The change in volume per atom and distance to the site's neighbours shown here were calculated for 8 point defects in crystals that contain cobalt with LAMMPS at the EAM level.

| crystal | crystal structure | defect | change in volume (%) | mean distance to neighbours (Å) |
|---|---|---|---|---|
| Fe5Co | P-3m1 | 20% Cu, −0.8% biaxial strain in the (0001) plane | 0.206 | 2.527 |
| Co2Cu | P2/m | 12.5% Pd | 1.402 | 2.562 |
| FeCo | R-3m | Cu-doped, cell of 32 atoms | 0.171 | 2.535 |
| FeCo4Ni4 | I4/mmm | Pd-doped, cell of 27 atoms | 1.591 | 2.545 |
| Fe2Co3Ni3 | Fmmm | 8.33% Al | 1.274 | 2.564 |
| Co | fcc | 12.5% Ni | -0.347 | 2.507 |
| Co3Pd | P-6m2 | 25% Pt | -0.641 | 2.613 |
| Fe3Co4Ni5 | Pm | 20% Au | 4.342 | 2.582 |

Knowing the distance to the site's neighbours of a crystal in this table says little about its change in volume per atom. No crystal in the table exceeds the change in volume per atom of Fe3Co4Ni5 with 20% Au, 4.342 %, and none falls below that of Co3Pd with 25% Pt, -0.641 %. A mean change in volume per atom of 2.402 % holds for the 3 crystals that contain nickel. The rest average 0.158 %.